### Calculated volume per atom, maximum zone-centre phonon frequency without LO shift and minimum optical phonon frequency for crystals of space group Cmmm

The following table contains calculated values: the volume per atom, maximum zone-centre phonon frequency without LO shift and minimum optical phonon frequency of 12 crystals of space group Cmmm, obtained with MACE-MPA-0 in MACE.

```
crystal     volume per atom (Å³)  max. phonon at Γ, no LO shift (cm⁻¹)  min. optical phonon at Γ (cm⁻¹)
TaAl8CuRh2                  17.8                                367.63                               34
BaZrNi8Sn2                  15.8                                286.46                              −44
La2YTaO7                    15.0                                695.66                             −112
HfTiC                       14.6                                524.46                               55
LiNb2O5                     12.8                                589.60                             −285
Mn3Ni4Pd                    12.6                                261.25                              119
Ti2Mo2CN                    12.4                                585.36                              −62
Fe4Co3Pd                    12.3                                260.94                              112
Ta3NbC4                     11.3                                681.18                               84
Ta5MoC6                     11.1                                604.58                               78
La2YAl3O9                   10.8                                733.39                              −79
Si3CO8                       7.8                                937.05                             −713
```

On the whole, the crystals with the higher maximum zone-centre phonon frequency without LO shift are those with the lower minimum optical phonon frequency. Not every pair follows this pattern. For Ta3NbC4 the maximum zone-centre phonon frequency without LO shift is 681.18 cm⁻¹ and for BaZrNi8Sn2 it is 286.46 cm⁻¹, so Ta3NbC4 has the higher maximum zone-centre phonon frequency without LO shift, yet the minimum optical phonon frequency of Ta3NbC4, 84 cm⁻¹, is higher than the −44 cm⁻¹ of BaZrNi8Sn2. Another case that does not follow the tendency concerns Ta5MoC6 and TaAl8CuRh2. Ta5MoC6 has the higher maximum zone-centre phonon frequency without LO shift of the two (604.58 cm⁻¹ compared with 367.63 cm⁻¹), whereas its minimum optical phonon frequency is higher, at 78 cm⁻¹ compared with 34 cm⁻¹ for TaAl8CuRh2.

Negative entries in the phonon table should be read as imaginary frequencies. A structure that shows one is not stable in the form given. Whether all of these crystals can actually be made is not shown by calculations of this kind, and some of them exist only on paper.